## Elastic constant C12 and longitudinal speed of sound computed for a set of crystals with the rock-salt structure

We calculated the elastic constant C12 and longitudinal speed of sound of 13 crystals with the rock-salt structure with WC. The runs were done in GPAW 26.7.0. The table below collects the results.

| crystal | C12 (GPa) | longitudinal speed of sound (km/s) |
|---|---|---|
| LiBr | 16.8 | 3.915 |
| BaSe | 13.1 | 3.744 |
| CdO | 113.7 | 5.081 |
| ScN | 105.9 | 9.993 |
| SrTe | 10.5 | 3.631 |
| InN | 126.2 | 6.126 |
| TaC | 130.5 | 6.687 |
| BaO | 45.9 | 4.659 |
| BaS | 16.7 | 4.317 |
| PbSe | 11.5 | 3.353 |
| LiI | 12.9 | 3.189 |
| GaN | 168.1 | 8.138 |
| ZnO | 154.1 | 6.391 |

In most cases, the crystals with a higher longitudinal speed of sound also have a higher elastic constant C12. The trend does not hold for ScN and ZnO. ScN has a longitudinal speed of sound of 9.993 km/s, which is higher than the 6.391 km/s of ZnO. Its elastic constant C12 of 105.9 GPa is still lower than the 154.1 GPa of ZnO. The elastic constant C12 decreases monotonically in BaO 45.9 GPa, BaS 16.7 GPa, BaSe 13.1 GPa, where one element goes down its group.